Outward shift of the neighbours and maximum shift of a host atom of point defects in crystals that contain nitrogen from calculation

This table holds calculated values, not measured ones: the outward shift of the neighbours and maximum shift of a host atom of 15 point defects in crystals that contain nitrogen, obtained with PBEsol in the unnamed code.

```
crystal     crystal structure                                              defect  mean outward shift of neighbours (Å)  max. shift of a host atom (Å)
In5As2P2N                 R3m          In vacancy (site 2 of 5), cell of 29 atoms                                 0.530                            0.8
WMoN2                    P3m1                        Mo vacancy, cell of 35 atoms                                 0.049                            0.3
AlN               zinc blende                        Al vacancy, cell of 53 atoms                                 0.215                            0.2
HfTiNbN3                 Imm2                        Hf vacancy, cell of 29 atoms                                 0.045                            0.2
GaN               zinc blende                        Ga vacancy, cell of 31 atoms                                 0.185                            0.2
Zr4CN3                   C2/m  Zr vacancy (next to 2 C and 4 N), cell of 31 atoms                                 0.091                            0.1
Ca4In2N              I4_1/amd                        In vacancy, cell of 27 atoms                                 0.039                            0.1
Sc3AlN4                  R-3m          Sc vacancy (site 1 of 2), cell of 31 atoms                                 0.115                            0.1
Hf5C2N3                  R-3m                         C vacancy, cell of 29 atoms                                 0.091                            0.1
AlGa5As4N2               P3m1   Ga-on-As antisite (site 3 of 4), cell of 48 atoms                                -0.017                            0.1
Si5GeN8                   I-4   Ge-on-Si antisite (site 1 of 2), cell of 56 atoms                                 0.087                            0.1
ZrHfTi4N6                C2/m   Hf-on-Ti antisite (site 1 of 2), cell of 24 atoms                                 0.041                            0.0
Sc3GaN4                P4/mmm   Ga-on-Sc antisite (site 2 of 2), cell of 32 atoms                                -0.009                            0.0
Ti3CN2                   Immm                   N-on-C antisite, cell of 30 atoms                                 0.011                            0.0
ZrHfTi2N4                Pmmm                 Hf-on-Zr antisite, cell of 32 atoms                                -0.019                            0.0
```

I find the largest outward shift of the neighbours for the In vacancy in In5As2P2N, 0.530 Å, and the smallest for the Hf-on-Zr antisite in ZrHfTi2N4, -0.019 Å. On the whole, the outward shift of the neighbours is larger where the maximum shift of a host atom is larger, though not in every case. The Hf vacancy in HfTiNbN3 and the Sc vacancy in Sc3AlN4 go against this: with 0.2 Å against 0.1 Å, the Hf vacancy in HfTiNbN3 has the larger maximum shift of a host atom, while its outward shift of the neighbours (0.045 Å) is smaller than that of the Sc vacancy in Sc3AlN4 (0.115 Å).